Below are the mean nearest-neighbour distances of 8 crystals with the zinc-blende structure that contain carbon. These were computed, not measured. We used SevenNet-0 as run in SevenNet. The mean atomic mass in the table followed directly from each formula.

| crystal | mean atomic mass (u) | mean nearest-neighbour distance (Å) |
|---|---|---|
| TaC | 96.48 | 2.093 |
| HfC | 95.25 | 2.184 |
| SnC | 65.36 | 2.202 |
| MoC | 53.98 | 2.034 |
| NbC | 52.46 | 2.106 |
| GeC | 42.32 | 1.992 |
| TiC | 29.94 | 2.056 |
| SiC | 20.05 | 1.896 |

A higher mean atomic mass generally went with a larger mean nearest-neighbour distance. This was a tendency, not a strict rule. An exception appeared with TaC. Its mean atomic mass of 96.48 u exceeded the 65.36 u of SnC. Its mean nearest-neighbour distance of 2.093 Å was nonetheless smaller than that of SnC, which was 2.202 Å. The mean nearest-neighbour distance was largest for SnC (2.202 Å) and smallest for SiC (1.896 Å).